For 14 crystals of space group Immm, the shear modulus and volume per atom given here come from MACE-MPA-0+D3(BJ) calculations run in MACE 0.3.16.

| crystal | shear modulus (GPa) | volume per atom (Å³) |
|---|---|---|
| SrCd2O3 | 39.6 | 15.0 |
| SrZn2O3 | 60.4 | 12.5 |
| Mg2SnSe3 | 30.0 | 22.5 |
| Mg6SiSn2 | 25.6 | 23.4 |
| Li2AgCl3 | 17.6 | 18.2 |
| YSc2In2N5 | 119.7 | 12.4 |
| BaSr4O5 | 54.1 | 17.9 |
| SrCa2O3 | 37.3 | 15.8 |
| NaLiCr2F8 | 25.0 | 12.3 |
| YAl4N5 | 107.1 | 9.7 |
| Si2GeSnO8 | 142.0 | 9.4 |
| LuTaO4 | 82.7 | 12.8 |
| YIn4N5 | 91.9 | 13.1 |
| Si3SnO8 | 154.1 | 9.1 |

Among these crystals, the highest shear modulus belongs to Si3SnO8 and the lowest shear modulus to Li2AgCl3. The shear modulus tends to run against the volume per atom: a larger volume per atom usually comes with a lower shear modulus. The tendency does not hold for BaSr4O5 and NaLiCr2F8. With a larger volume per atom (17.9 Å³ against 12.3 Å³), BaSr4O5 still has a higher shear modulus (54.1 GPa against 25.0 GPa).